For 12 copper-doped crystals that contain oxygen, I calculated change in volume per atom, gap between filled and empty levels and maximum atomic spin moment with r2SCAN in VASP, and the table collects them.

```
crystal	crystal structure	defect	change in volume (%)	gap between filled and empty levels (eV)	max. spin moment of an atom (μB)
ZnCdSiGeO6	R3	Cu-doped, cell of 40 atoms	-1.95	0.000	0.655
HfO2	Pca2_1	Cu-doped, cell of 24 atoms	-1.31	0.422	0.392
MnAl2O4	spinel	Cu-doped, cell of 28 atoms	-1.20	0.000	4.414
Zn2Co3O8	P6_3mc	Cu-doped, cell of 26 atoms	-0.51	0.000	0.685
MgZnO2	Pm	Cu-doped, cell of 24 atoms	-0.25	0.579	0.667
SrTiO3	cubic perovskite	Cu-doped, cell of 35 atoms	-0.19	0.000	0.984
MgZn2O3	R3	Cu-doped, cell of 24 atoms	-0.14	0.509	0.688
ZnO	wurtzite	Cu-doped, cell of 36 atoms	-0.10	0.000	0.617
MgZn3O4	P3m1	Cu-doped, cell of 32 atoms	-0.08	0.417	0.683
ZnGeO3	R3c	Cu-doped, cell of 40 atoms	0.02	0.000	0.662
Sr2MgSO6	Fm-3m	Cu-doped, cell of 40 atoms	0.51	0.000	0.575
NiMoO4	P2/c	Cu-doped, cell of 24 atoms	0.54	0.351	1.641
```

Maximum atomic spin moment and change in volume per atom show no clear relation here. Cu-doped ZnCdSiGeO6 and Cu-doped MgZnO2 have nearly the same maximum atomic spin moment (0.655 μB and 0.667 μB), yet their change in volume per atom differs clearly, -1.95 % against -0.25 %.